For 8 crystals that contain silver, the Fermi velocity and density of states near the Fermi level were calculated with PBEsol. The calculations were done in FLEUR MaX-R8.1. The table shows the results. These calculations start from structures that had already been relaxed with r2SCAN. Unlike the other values, the mean atomic mass is not a result of the calculations. It is taken from the formula.

| crystal | structure | mean atomic mass (u) | mean Fermi velocity (×10⁵ m/s) | DOS within 0.2 eV of the Fermi level (states/eV per atom) |
|---|---|---|---|---|
| ZnAgH2 | P4/mmm | 43.82 | 11.30 | 0.17 |
| AgPd3 | I4/mmm | 106.78 | 2.37 | 1.42 |
| AgAu3 | Pmm2 | 174.69 | 10.89 | 0.32 |
| Ni2CuAg | F-43m | 72.20 | 1.73 | 1.30 |
| AlCuAgPd | F-43m | 76.20 | 10.72 | 0.33 |
| InCu2Ag | F-43m | 87.45 | 12.68 | 0.27 |
| AgAu3 | I4/mmm | 174.69 | 12.07 | 0.28 |
| Cu2AgSn | Heusler | 88.42 | 12.07 | 0.22 |

Of all crystals in the table, AgPd3 has the highest density of states near the Fermi level, at 1.42 states/eV per atom. ZnAgH2 has the lowest density of states near the Fermi level, at 0.17 states/eV per atom. When the density of states near the Fermi level is higher, the Fermi velocity is usually lower. One exception can be seen when InCu2Ag is compared with ZnAgH2. InCu2Ag has the higher density of states near the Fermi level, 0.27 states/eV per atom against 0.17 states/eV per atom. But its Fermi velocity is higher, 12.68 ×10⁵ m/s against 11.30 ×10⁵ m/s.